With PBEsol in FLEUR, the density of states near the Fermi level and Fermi velocity were calculated for 10 crystals that contain indium. The results are listed in the table. For the structures, an earlier relaxation with r2SCAN was used. The column of mean atomic mass comes from the formula, not from the calculations.

| crystal | structure | DOS within 0.2 eV of the Fermi level (states/eV per atom) | mean atomic mass (u) | mean Fermi velocity (×10⁵ m/s) |
|---|---|---|---|---|
| LiIn | CsCl type | 0.300 | 60.88 | 12.28 |
| In2CuAg | Pmm2 | 0.311 | 100.26 | 9.17 |
| GaInSbP | P4mm | 0.356 | 84.32 | 8.28 |
| LiIn2Rh | Heusler | 0.374 | 84.87 | 8.94 |
| InFeCo2 | Heusler | 0.397 | 72.13 | 5.02 |
| InP | WC type | 0.487 | 72.90 | 8.58 |
| InTe | rock salt | 0.488 | 121.21 | 9.62 |
| SrIn | CsCl type | 0.585 | 101.22 | 7.52 |
| V2In | I4/mmm | 0.732 | 72.23 | 3.38 |
| InPt3 | Cu3Au type | 0.772 | 175.01 | 3.88 |

Of all entries, the Fermi velocity of LiIn is highest (12.28 ×10⁵ m/s). That of V2In is lowest (3.38 ×10⁵ m/s). The density of states near the Fermi level and the Fermi velocity tend to move in opposite directions. A higher density of states near the Fermi level is mostly found with a lower Fermi velocity. InTe is an exception. Its density of states near the Fermi level is higher than that of GaInSbP (0.488 states/eV per atom against 0.356 states/eV per atom). Yet its Fermi velocity, 9.62 ×10⁵ m/s, is higher than that of GaInSbP, 8.28 ×10⁵ m/s.